Volume per atom and density of crystals that contain antimony

For this part of the report we calculated the volume per atom and density of 10 crystals that contain antimony using PET-OMAD-S+D3(BJ) in UPET, and the results are collected in the table. The mean atomic mass in the table is not a calculated result, since it follows directly from the formula.

| crystal | structure | volume per atom (Å³) | mean atomic mass (u) | density (g/cm³) |
|---|---|---|---|---|
| Al3Ga2Sb5 | Imm2 | 27.9 | 82.92 | 4.93 |
| AlGaInSb3 | Imm2 | 29.6 | 96.13 | 5.39 |
| Cs2AgSbCl6 | Fm-3m | 28.4 | 70.81 | 4.14 |
| Al2B2SbP3 | Amm2 | 16.7 | 36.28 | 3.60 |
| Al3InSb2As2 | Fmm2 | 26.3 | 73.64 | 4.66 |
| AlIn3Sb4 | R3m | 32.0 | 107.31 | 5.57 |
| Sb2Te3 | R-3m | 29.6 | 125.26 | 7.02 |
| AlInSbAs | Ima2 | 27.5 | 84.62 | 5.10 |
| B4SbP3 | P-43m | 12.6 | 32.24 | 4.25 |
| InAlSb2 | Pmc2_1 | 30.6 | 96.33 | 5.23 |

The density ranges from 3.60 g/cm³ for Al2B2SbP3 up to 7.02 g/cm³ for Sb2Te3. Most of the time, the crystals whose mean atomic mass is higher are also the ones whose density is higher. One case that goes against this is Cs2AgSbCl6 compared with B4SbP3. With a mean atomic mass of 70.81 u against 32.24 u, Cs2AgSbCl6 has the higher mean atomic mass, but its density of 4.14 g/cm³ is lower than the 4.25 g/cm³ of B4SbP3.